## Formation energy and volume per atom for a set of crystals of two elements

For 12 crystals of two elements I computed the formation energy and volume per atom with PBE+D3 in VASP 6.6.1, and the results are collected in the table below. The mean atomic mass is included for reference and follows from the formula, not from any calculation.

\begin{tabular}{lrrr}
\hline
crystal & mean atomic mass (u) & formation energy (eV/atom) & volume per atom (Å³) \\
\hline
SiC (P6\_3mc) & 20 & -0.2886 & 10.395 \\
Rb3Bi (Fm-3m) & 116 & -0.3439 & 46.328 \\
LaAg (CsCl type) & 123 & -0.3123 & 27.328 \\
Al3Te4 (Fd-3m) & 84 & -0.3204 & 28.087 \\
GaP (zinc blende) & 50 & -0.4455 & 20.464 \\
BP (NiAs type) & 21 & 0.7117 & 10.077 \\
ZnCu (P4mm) & 64 & -0.0480 & 12.435 \\
BP (wurtzite) & 21 & -0.4504 & 11.575 \\
Sb2Se3 (Pnma) & 96 & -0.2655 & 27.736 \\
SbO2 (C2/c) & 51 & -1.4423 & 13.135 \\
SiGe9 (R3m) & 68 & 0.0135 & 23.448 \\
Mg3Bi2 (P-3m1) & 98 & -0.2462 & 27.570 \\
\hline
\end{tabular}

In this table the formation energy and the volume per atom show no clear relation to each other.